Young's modulus, volume per atom, bulk modulus and Poisson's ratio of crystals that contain thorium, calculated

We calculated Young's modulus, volume per atom, bulk modulus and Poisson's ratio for 10 crystals that contain thorium. The runs used rVV10 in the unnamed plane-wave code. Results are in the table.

```
crystal,Young's modulus (GPa),volume per atom (Å³),bulk modulus (GPa),Poisson's ratio
ThN (rock salt),224.43,17.744,173.5,0.28
ThCaBr6 (Pmma),29.74,29.547,27.6,0.32
ThSe2S (Pm),37.79,28.618,33.0,0.31
Th2Se3S3 (Pm),40.85,28.077,34.2,0.30
ThS3 (P2_1/m),45.30,26.033,36.5,0.29
ThS (rock salt),91.20,24.041,114.5,0.37
ThCa2HfBr12 (Pmm2),30.80,28.728,26.7,0.31
ThSe3 (P2_1/m),39.96,29.761,32.7,0.30
Th2SeS5 (Pm),37.85,26.851,34.4,0.32
ThC (rock salt),184.39,19.605,133.1,0.27
```

In most cases, a higher bulk modulus goes with a smaller volume per atom. ThSe3 and ThCa2HfBr12 go against this. ThSe3 has the higher bulk modulus (32.7 GPa against 26.7 GPa), yet its volume per atom is larger: 29.761 Å³ against 28.728 Å³. Grouped by whether they contain selenium: mean volume per atom is 28.327 Å³ for the 4 that do and 24.283 Å³ for those that do not. The volume per atom ranges from 17.744 Å³ for ThN to 29.761 Å³ for ThSe3.